All values in the table below are results of calculations with r2SCAN in the unnamed code. They give the maximum shift of a host atom and gap between filled and empty levels of 11 oxygen vacancies in crystals that contain oxygen.

```json
[
  {"crystal": "NbVO5", "crystal structure": "Cm", "defect": "O vacancy (next to 1 Nb and 2 V), cell of 27 atoms", "max. shift of a host atom (Å)": 2.6, "gap between filled and empty levels (eV)": 0.394},
  {"crystal": "TaNbAl2O8", "crystal structure": "Cm", "defect": "O vacancy (site 4 of 8), cell of 35 atoms", "max. shift of a host atom (Å)": 0.1, "gap between filled and empty levels (eV)": 1.168},
  {"crystal": "MgZnO2", "crystal structure": "Cm", "defect": "O vacancy (site 3 of 8), cell of 31 atoms", "max. shift of a host atom (Å)": 0.2, "gap between filled and empty levels (eV)": 1.986},
  {"crystal": "HfVO4", "crystal structure": "P2_1", "defect": "O vacancy (site 4 of 4), cell of 23 atoms", "max. shift of a host atom (Å)": 0.3, "gap between filled and empty levels (eV)": 0.290},
  {"crystal": "MnHO2", "crystal structure": "P2_1/c", "defect": "O vacancy (3-fold site), cell of 31 atoms", "max. shift of a host atom (Å)": 0.6, "gap between filled and empty levels (eV)": 0.889},
  {"crystal": "SnSiO4", "crystal structure": "Cmmm", "defect": "O vacancy (4-fold site), cell of 23 atoms", "max. shift of a host atom (Å)": 0.8, "gap between filled and empty levels (eV)": 2.811},
  {"crystal": "AlGaO3", "crystal structure": "R32", "defect": "O vacancy (site 1 of 2), cell of 39 atoms", "max. shift of a host atom (Å)": 0.3, "gap between filled and empty levels (eV)": 3.897},
  {"crystal": "MgSb2O6", "crystal structure": "P4_2/mnm", "defect": "O vacancy (site 2 of 2), cell of 35 atoms", "max. shift of a host atom (Å)": 0.1, "gap between filled and empty levels (eV)": 1.002},
  {"crystal": "Ba2LaTaO6", "crystal structure": "Pmm2", "defect": "O vacancy (site 1 of 5), cell of 29 atoms", "max. shift of a host atom (Å)": 0.3, "gap between filled and empty levels (eV)": 1.635},
  {"crystal": "Ti3O", "crystal structure": "P-31c", "defect": "O vacancy (site 2 of 2), cell of 47 atoms", "max. shift of a host atom (Å)": 0.0, "gap between filled and empty levels (eV)": 0.000},
  {"crystal": "ZrTi3O8", "crystal structure": "Pm", "defect": "O vacancy (site 2 of 8), cell of 23 atoms", "max. shift of a host atom (Å)": 0.5, "gap between filled and empty levels (eV)": 0.523}
]
```

For the crystals in the table, the gap between filled and empty levels does not follow the maximum shift of a host atom in any evident way. The largest maximum shift of a host atom in the table belongs to the O vacancy in NbVO5, with 2.6 Å, and the smallest to the O vacancy in Ti3O, with 0.0 Å.